The table lists the Young's modulus, refractive index and density of 7 crystals of space group Cm, calculated with PBEsol in the unnamed plane-wave code.

```
crystal      Young's modulus (GPa)  long-wavelength refractive index  density (g/cm³)
Na2LiTaSe3S                   9.70                               1.7              2.7
CaMg5Se6                     32.07                               2.2              3.2
Mg2Cd2Se3S                   41.26                               2.4              4.3
Ba2CuAgO3                    46.28                               2.2              5.5
ScInO3                      117.21                               2.2              5.5
NbIn2SbO8                    99.38                               2.1              5.6
LuY2ScO6                     95.50                               2.1              5.9
```

A higher density mostly goes with a higher Young's modulus. LuY2ScO6 and ScInO3 do not follow this: LuY2ScO6 has the higher density (5.9 g/cm³ against 5.5 g/cm³), but its Young's modulus is lower (95.50 GPa against 117.21 GPa). In the table, Na2LiTaSe3S has the lowest density, 2.7 g/cm³, and LuY2ScO6 the highest, 5.9 g/cm³.